### Table of densities of states near the Fermi level for crystals that contain oxygen

The table listed the densities of states near the Fermi level of 8 crystals that contain oxygen, calculated with AM05 in Quantum ESPRESSO 7.5. The column of mean atomic masses was obtained from the formulas, not from the calculations.

```
crystal                    DOS within 0.2 eV of the Fermi level (states/eV per atom)  mean atomic mass (u)
PrO2 (fluorite)                                                                 1.75                  57.6
InAgO (P4/mmm)                                                                  0.17                  79.6
Sr2VReO6 (Fm-3m)                                                                0.41                  50.8
HgO (rock salt)                                                                 0.39                 108.3
HfWO4 (P4/mmm)                                                                  0.70                  71.1
NiO (zinc blende)                                                               0.90                  37.3
BaPbO3 (cubic perovskite)                                                       0.40                  78.5
BaTaO3 (cubic perovskite)                                                       0.23                  73.3
```

No crystal in the table exceeded PrO2 in density of states near the Fermi level, which came to 1.75 states/eV per atom, and none fell below InAgO, at 0.17 states/eV per atom. A higher mean atomic mass mostly went together with a lower density of states near the Fermi level. Compared with Sr2VReO6, PrO2 had a higher mean atomic mass, 57.6 u against 50.8 u, but a higher density of states near the Fermi level, 1.75 states/eV per atom against 0.41 states/eV per atom, contrary to the tendency.